## Formation energy, Fermi velocity and volume per atom of crystals with the Heusler structure

We calculated the formation energy, Fermi velocity and volume per atom of 11 crystals with the Heusler structure with r2SCAN in the unnamed code. The table gives the values.

| crystal | formation energy (eV/atom) | mean Fermi velocity (×10⁵ m/s) | volume per atom (Å³) |
|---|---|---|---|
| LiSc2Ru | −0.36 | 4.11 | 17.3 |
| ScZn2Ru | −0.28 | 3.72 | 15.1 |
| TiNi2B | −0.15 | 2.71 | 10.4 |
| Ti2RuMo | −0.41 | 4.87 | 15.0 |
| ZnIn2Ag | 0.13 | 14.45 | 21.0 |
| ScRuGe2 | −0.39 | 4.63 | 15.8 |
| Ti2NbPt | −0.58 | 2.83 | 15.9 |
| LiSc2Ir | −0.71 | 4.09 | 17.3 |
| ZnCd2Ag | 0.04 | 16.05 | 18.2 |
| RuWGe2 | 0.27 | 3.63 | 14.4 |
| MgScCu2 | −0.21 | 5.53 | 16.0 |

Across the table, the Fermi velocity was generally higher for crystals whose volume per atom was larger. Comparing Ti2NbPt with Ti2RuMo went against the tendency: the volume per atom of Ti2NbPt was larger (15.9 Å³ against 15.0 Å³), yet its Fermi velocity was lower (2.83 ×10⁵ m/s against 4.87 ×10⁵ m/s).